For 13 crystals of space group R32, the density and effective electron mass below were calculated with PBE in Quantum ESPRESSO.

| crystal | density (g/cm³) | electron mass (mₑ) |
|---|---|---|
| GaInO3 | 6.7 | 0.166 |
| SrAl2SnO6 | 5.5 | 0.253 |
| AlInO3 | 5.8 | 0.256 |
| AlIn2BO6 | 5.2 | 0.325 |
| ZrCdO3 | 6.1 | 0.371 |
| GaBiO3 | 8.1 | 0.458 |
| KNb2CuO6 | 5.3 | 0.487 |
| LaYGa2O6 | 6.5 | 0.488 |
| RbBe2BO3F2 | 2.8 | 0.557 |
| AlBiO3 | 7.5 | 0.579 |
| LiTa2AgO6 | 8.1 | 0.619 |
| SrHfAl2O6 | 6.6 | 0.624 |
| BaZrAl2O6 | 5.6 | 0.881 |

The largest effective electron mass belongs to BaZrAl2O6, at 0.881 mₑ, and the smallest effective electron mass to GaInO3, at 0.166 mₑ. The density gives no clear guide to the effective electron mass here. Compare SrAl2SnO6 (density 5.5 g/cm³, effective electron mass 0.253 mₑ) with BaZrAl2O6 (density 5.6 g/cm³, effective electron mass 0.881 mₑ): close in density, clearly apart in effective electron mass. PBE usually gives volumes slightly larger than measured, and so densities slightly too low.